# Computed formation energy, density and mean nearest-neighbour distance of crystals of two elements

Gathered in the table are 13 crystals of two elements, together with their formation energy, density and mean nearest-neighbour distance as calculated with Quantum ESPRESSO using PBEsol. Unlike the other entries, the mean atomic mass is taken from the formula rather than from the calculations.

| crystal | mean atomic mass (u) | formation energy (eV/atom) | density (g/cm³) | mean nearest-neighbour distance (Å) |
|---|---|---|---|---|
| SrS2 (Immm) | 50.6 | -1.411 | 3.29 | 2.42 |
| ZrB12 (Fm-3m) | 17.0 | -0.230 | 3.67 | 1.76 |
| Al2Ni (P-3m1) | 37.6 | -0.300 | 4.62 | 2.45 |
| LaSi2 (P4_132) | 65.0 | -0.515 | 5.01 | 2.61 |
| SrO (P4/nmm) | 51.8 | -2.564 | 5.23 | 2.42 |
| MgSn3 (Cmmm) | 95.1 | -0.078 | 6.31 | 3.23 |
| FeSi (CsCl type) | 42.0 | -0.618 | 6.85 | 2.36 |
| YSn3 (Cu3Au type) | 111.3 | -0.523 | 7.40 | 3.28 |
| NiCu2 (fluorite) | 61.9 | 0.501 | 7.91 | 2.33 |
| Fe2Co (Fmmm) | 56.9 | -0.004 | 8.58 | 2.42 |
| Mo3Sn (P6_3/mmc) | 101.6 | 0.144 | 10.21 | 2.72 |
| NbW3 (R-3m) | 161.1 | -0.064 | 16.70 | 2.75 |
| NbAu7 (Im-3m) | 184.0 | 0.172 | 17.88 | 2.81 |

The density spans the range from 3.29 g/cm³ for SrS2 to 17.88 g/cm³ for NbAu7. The data suggest that the mean atomic mass is generally higher in crystals whose density is higher. One pair that goes against it is FeSi and LaSi2. Although FeSi has the higher density, 6.85 g/cm³ compared with 5.01 g/cm³, its mean atomic mass of 42.0 u is lower than the 65.0 u of LaSi2. That LaSi2 is less dense than FeSi even though its atoms are heavier is due to the room they take up, with a volume per atom of 21.5 Å³ compared with 10.2 Å³ for FeSi. Another case runs against the tendency. Although the density of Fe2Co (8.58 g/cm³) is higher than that of MgSn3 (6.31 g/cm³), its mean atomic mass, at 56.9 u, is lower than the 95.1 u found for MgSn3. The heavier atoms of MgSn3 are more than offset by the larger space each occupies, 25.0 Å³ compared with 11.0 Å³ for Fe2Co, and this is why MgSn3 is the less dense of the two.